### Band gaps of crystals that contain tellurium

I calculated the band gaps of 9 crystals that contain tellurium with optB86b-vdW, using VASP, and collected the results in the following table. Before these calculations, all structures had been relaxed with r2SCAN. The column with the mean atomic mass was added from the formulas and was not an output of the calculations.

\begin{tabular}{lrr}
\hline
crystal & mean atomic mass (u) & band gap (eV) \\
\hline
TlAgTe (Pnma) & 146.6 & 0.57 \\
Ge2PbTe2Se (Cm) & 114.4 & 0.48 \\
Ge2SnTe3 (Cm) & 107.8 & 0.45 \\
TlAgTe (P4/nmm) & 146.6 & 0.38 \\
Al2GaIn5Te8 (C2) & 107.4 & 0.34 \\
InAuTe2 (I-42d) & 141.7 & 0.00 \\
LiCuHgPbTe4 (I-4) & 123.6 & 0.00 \\
ZnHgTeSe (R3m) & 118.1 & 0.00 \\
TlAgTe (P-6m2) & 146.6 & 0.00 \\
\hline
\end{tabular}

Sorting the crystals by mean atomic mass did not bring them into any recognisable order of band gap.